We compute the density of states near the Fermi level and bulk modulus of 9 crystals of space group I4/mmm with PBEsol, using the unnamed code, and collect the results in the table below.

| crystal | DOS within 0.2 eV of the Fermi level (states/eV per atom) | bulk modulus (GPa) |
|---|---|---|
| NbPt2 | 0.48 | 263 |
| TiW2 | 0.94 | 229 |
| LiAu8 | 0.27 | 155 |
| NbAl5Pt2 | 0.42 | 145 |
| Ti3Cu2 | 1.07 | 137 |
| LaGa2Pd2 | 0.80 | 104 |
| LaScSn | 1.50 | 59 |
| Rb2AgPdF6 | 0.35 | 53 |
| Tl4Bi3Sb | 0.47 | 45 |

The entries do not reveal a consistent dependence of the bulk modulus on the density of states near the Fermi level. The table spans bulk modulus values between 45 GPa, for Tl4Bi3Sb, and 263 GPa, for NbPt2.